For 9 crystals that contain nitrogen we calculated the minimum direct gaps with HSE06, running VASP, and the results are summarised below. All structures were relaxed with rev-vdW-DF2 before these calculations. Note on the columns: the mean atomic mass is taken from the formula, not calculated.

| crystal | mean atomic mass (u) | minimum direct gap (eV) |
|---|---|---|
| BN (wurtzite) | 12.4 | 9.91 |
| BN (P-6m2) | 12.4 | 5.84 |
| BN (rock salt) | 12.4 | 7.24 |
| AlBN2 (C2/m) | 16.5 | 4.04 |
| ScB2N3 (P6_3/mcm) | 18.1 | 2.41 |
| Al2PN (P-6m2) | 24.7 | 1.81 |
| B2SbN3 (P6_3/mcm) | 30.9 | 1.37 |
| AlIn2B3N6 (P-6) | 31.1 | 3.18 |
| LiBiNF (P3m1) | 62.2 | 2.57 |

Of these crystals, BN (wurtzite) has the largest minimum direct gap, at 9.91 eV, whilst B2SbN3 has the smallest minimum direct gap, at 1.37 eV. The mean atomic mass generally runs against the minimum direct gap: where one is larger, the other is usually lower. Not every pair fits. AlIn2B3N6 has a minimum direct gap of 3.18 eV and ScB2N3 one of 2.41 eV, yet the mean atomic mass of AlIn2B3N6 (31.1 u) is higher than that of ScB2N3 (18.1 u). The tendency also fails for LiBiNF and Al2PN, where LiBiNF has the larger minimum direct gap, at 2.57 eV against 1.81 eV, while its mean atomic mass of 62.2 u is higher than the 24.7 u of Al2PN.